This table lists the mean nearest-neighbour distance, electron affinity, band gap and ionisation energy of 7 films that contain lanthanum. All values were calculated with r2SCAN+D3(BJ)-ATM in the unnamed plane-wave code.

\begin{tabular}{lrrrrrr}
\hline
crystal & crystal structure & film & mean nearest-neighbour distance (Å) & electron affinity (eV) & band gap (eV) & ionisation energy (eV) \\
\hline
LaScO3(001) & Pnma & 5.6 Å & 2.094 & 1.8 & 3.942 & 5.78 \\
La5As4P(010) & Immm & 6.1 Å & 2.959 & 3.4 & 0.344 & 3.72 \\
LaBiO4(001) & C2/c & 8.3 Å & 2.127 & 4.7 & 1.192 & 5.92 \\
La2O3(0001) & P-3m1 & 12.4 Å & 2.427 & 1.3 & 4.449 & 5.73 \\
LaYO3(11-20) & P-3m1 & 7.5 Å & 2.224 & 1.1 & 3.178 & 4.24 \\
LaAlO3(11-20) & R-3c & 10.7 Å & 1.968 & 2.2 & 4.259 & 6.46 \\
LaTaO4(010) & P2/c & 5.7 Å & 1.962 & 2.2 & 4.889 & 7.08 \\
\hline
\end{tabular}

In this set, LaTaO4(010) has the highest ionisation energy: 7.08 eV. La5As4P(010) lies at the other end, with 3.72 eV. A rough rule holds in this set. A higher ionisation energy tends to come with a smaller mean nearest-neighbour distance. Treat it as a tendency only. The trend does not hold for every pair. Compare LaBiO4(001) with LaScO3(001). The ionisation energy of LaBiO4(001) is 5.92 eV, that of LaScO3(001) is 5.78 eV. But the mean nearest-neighbour distance of LaBiO4(001) is larger, at 2.127 Å against 2.094 Å.